### Extinction coefficient at 193 nm, onset of strong absorption, refractive index at 193 nm and reflectance at 589 nm across crystals that contain sulfur

Here are 7 crystals that contain sulfur. We calculated their extinction coefficient at 193 nm, onset of strong absorption, refractive index at 193 nm and reflectance at 589 nm with r2SCAN (shifted to the G0W0@r2SCAN gap), using VASP 6.6.1.

| crystal | structure | extinction coefficient at 193 nm | onset of absorption above 10 per μm (eV) | refractive index at 193 nm | reflectance at 589 nm (%) |
|---|---|---|---|---|---|
| Mg4GaInAg2S8 | Amm2 | 1.0 | 4.33 | 2.636 | 14 |
| Mg2GaAgS4 | I-42m | 0.8 | 4.61 | 2.584 | 14 |
| CuBSeS | P-4 | 1.1 | 3.32 | 2.469 | 26 |
| CuBSeS | I2_12_12_1 | 1.1 | 3.29 | 2.455 | 26 |
| Mg2InAgS4 | I-42m | 1.1 | 4.17 | 2.360 | 14 |
| CaWS4 | I4_1/a | 1.5 | 2.84 | 2.102 | 23 |
| CuBS2 | I-42d | 1.4 | 3.67 | 2.056 | 24 |

Now compare the extinction coefficient at 193 nm with the onset of strong absorption. A higher extinction coefficient at 193 nm mostly comes with a lower onset of strong absorption. Here's an exception. The extinction coefficient at 193 nm of CuBS2, 1.4, is higher than the 1.1 of CuBSeS (I2_12_12_1). Even so, the onset of strong absorption of CuBS2 is higher: 3.67 eV, where CuBSeS (I2_12_12_1) has 3.29 eV.